I ran PBE calculations in SIESTA for 13 crystals that contain sulfur, and the table below gives the net spin moments per atom that came out of them. For the structures, I took the ones previously relaxed with PBE+D3(BJ). The mean atomic mass is listed only for reference, since it follows from the formula rather than from the calculations.

| crystal | structure | net moment per atom (μB) | mean atomic mass (u) |
|---|---|---|---|
| Pt3ReSe2S6 | P2/m | 0.13 | 93 |
| VPtSe3S | Pm | 0.16 | 86 |
| ReMoSe2S2 | P-6m2 | 0.04 | 84 |
| HfVSe3S | Pm | 0.19 | 83 |
| VSnSe3S | Pm | 0.14 | 73 |
| VWS4 | P-3m1 | 0.14 | 61 |
| HfVS4 | P2/m | 0.17 | 60 |
| HfVS4 | P-3m1 | 0.17 | 60 |
| VSnSeS3 | P2_1/m | 0.14 | 57 |
| VSnS4 | P-3m1 | 0.11 | 50 |
| V3ReS8 | Pmm2 | 0.12 | 50 |
| VMoS4 | P-3m1 | 0.14 | 46 |
| TiVS4 | P-3m1 | 0.13 | 38 |

Sorting the table by mean atomic mass does not bring the net spin moment per atom into any recognisable order. With a mean atomic mass of 84 u, ReMoSe2S2 is almost level with HfVSe3S at 83 u, but the net spin moment per atom is 0.04 μB for ReMoSe2S2 and 0.19 μB for HfVSe3S. HfVSe3S comes out with the largest net spin moment per atom in the table (0.19 μB), and ReMoSe2S2 with the smallest net spin moment per atom (0.04 μB). Among the crystals that contain rhenium, of which there are 3, the mean net spin moment per atom comes to 0.10 μB. The other crystals have a mean of 0.15 μB.